**Minimum direct gap, formation energy and volume per atom across a set of crystals of space group R3**

In GPAW, with PBEsol, the minimum direct gap, formation energy and volume per atom were calculated for 12 crystals of space group R3, and the table reports the results. The mean atomic mass is not a calculated result but follows from the formula.

```
crystal        minimum direct gap (eV)  formation energy (eV/atom)  volume per atom (Å³)  mean atomic mass (u)
Ag6AsPS6                           1.5                     −0.0944                20.333                 67.53
La5YO9                             3.9                     −3.4737                15.536                 61.83
Al2SiSnO6                          2.3                     −2.3544                 9.933                 29.68
ScAl5N6                            3.8                     −1.4627                11.047                 21.99
Sr2CaGa3Sn3H3                      0.6                     −0.4757                20.792                 65.30
Sn3TeSe3S2                         0.6                     −0.3351                25.834                 87.20
Cd2SiGeO6                          2.1                     −1.7875                10.876                 42.15
Mg6TeSeS4                          2.6                     −1.2707                24.629                 40.05
MgHf2ZnO6                          4.5                     −2.8968                11.483                 54.27
NaLiTa2O6                          3.3                     −2.6905                11.385                 48.78
Mg2SiGeO6                          4.7                     −2.5057                 9.367                 24.53
Ti2ZnCdO6                          3.1                     −2.3786                10.936                 36.95
```

Crystals with a higher mean atomic mass mostly have a larger volume per atom as well. An exception is La5YO9 against Mg6TeSeS4: La5YO9 has the higher mean atomic mass of the two (61.83 u against 40.05 u), yet its volume per atom of 15.536 Å³ is smaller than that of Mg6TeSeS4 (24.629 Å³). Of all entries, Sn3TeSe3S2 shows the largest volume per atom and Mg2SiGeO6 the smallest, with 25.834 Å³ and 9.367 Å³ respectively. The 3 crystals that contain sulfur have a mean volume per atom of 23.599 Å³, the others one of 12.373 Å³.